Band gap and energy above the bulk for a set of sheets that contain selenium

The table lists band gap and energy above the bulk for 10 sheets that contain selenium. All values were calculated with PBE+D3(BJ) in VASP.

```json
[
  {"crystal": "TaWSe4", "form": "single layer", "band gap (eV)": 0.000, "energy above the bulk (J/m²)": 0.60},
  {"crystal": "HfNbSe4", "form": "3 layers", "band gap (eV)": 0.000, "energy above the bulk (J/m²)": 0.56},
  {"crystal": "Ti3SnSe8", "form": "2 layers", "band gap (eV)": 0.000, "energy above the bulk (J/m²)": 0.49},
  {"crystal": "HfTeSe", "form": "3 layers", "band gap (eV)": 0.000, "energy above the bulk (J/m²)": 0.48},
  {"crystal": "Bi2SbAsTe5Se", "form": "2 layers", "band gap (eV)": 0.331, "energy above the bulk (J/m²)": 0.46},
  {"crystal": "TaBiSe4", "form": "single layer", "band gap (eV)": 0.000, "energy above the bulk (J/m²)": 0.44},
  {"crystal": "ScInSe3", "form": "single layer", "band gap (eV)": 0.805, "energy above the bulk (J/m²)": 0.43},
  {"crystal": "Sc4Te3Se3", "form": "single layer", "band gap (eV)": 0.537, "energy above the bulk (J/m²)": 0.41},
  {"crystal": "HgSnTeSe", "form": "single layer", "band gap (eV)": 0.147, "energy above the bulk (J/m²)": 0.34},
  {"crystal": "Al2TeSe", "form": "single layer", "band gap (eV)": 1.555, "energy above the bulk (J/m²)": 0.29}
]
```

At the top of the range in energy above the bulk stands TaWSe4 with 0.60 J/m². At the bottom stands Al2TeSe with 0.29 J/m². On the whole, energy above the bulk runs against band gap: where the band gap is larger, the energy above the bulk tends to be lower. ScInSe3 and HgSnTeSe go against this: ScInSe3 has the larger band gap of the two (0.805 eV against 0.147 eV), yet its energy above the bulk is higher, 0.43 J/m² against 0.34 J/m². The mean energy above the bulk is 0.40 J/m² among the 5 crystals that contain tellurium and 0.50 J/m² among the others.